The table below contains 14 crystals of space group Pmm2, together with their volume per atom and formation energy as calculated in VASP with rev-vdW-DF2. Unlike the other columns, the mean atomic mass is not calculated but taken from the formula.

| crystal | volume per atom (Å³) | formation energy (eV/atom) | mean atomic mass (u) |
|---|---|---|---|
| TiAlSb2O6 | 12.373 | −2.212 | 41 |
| MgSn3O4 | 17.872 | −1.690 | 56 |
| AlCoSb2O6 | 12.279 | −1.689 | 43 |
| Ti2TeCl2O | 20.521 | −1.616 | 52 |
| TiMnS2Br2 | 21.812 | −1.159 | 54 |
| NbWMo2S8 | 18.128 | −1.059 | 60 |
| WMo3Se8 | 20.529 | −0.651 | 92 |
| CoSbSO2 | 14.526 | −0.611 | 49 |
| Nb2WMoTe8 | 25.792 | −0.294 | 124 |
| VWMo2Te8 | 25.152 | −0.205 | 121 |
| TiSiTe2 | 24.959 | −0.195 | 83 |
| W3MoTe8 | 25.443 | −0.104 | 139 |
| GaB3P2N2 | 13.915 | −0.082 | 24 |
| Al3B5As8 | 20.866 | 0.432 | 46 |

Of all crystals listed, Nb2WMoTe8 has the largest volume per atom (25.792 Å³), while AlCoSb2O6 has the smallest (12.279 Å³). On the whole, a larger volume per atom goes together with a higher mean atomic mass in this table. An exception is found in Al3B5As8 and MgSn3O4: although the volume per atom of Al3B5As8 is larger (20.866 Å³ against 17.872 Å³), its mean atomic mass is lower than that of MgSn3O4 (46 u against 56 u). For the 3 crystals that contain antimony, the volume per atom averages 13.059 Å³. The other crystals average 21.363 Å³. For TiSiTe2 and W3MoTe8, the volume per atom is nearly equal (24.959 Å³ and 25.443 Å³), while the mean atomic mass differs markedly (83 u and 139 u).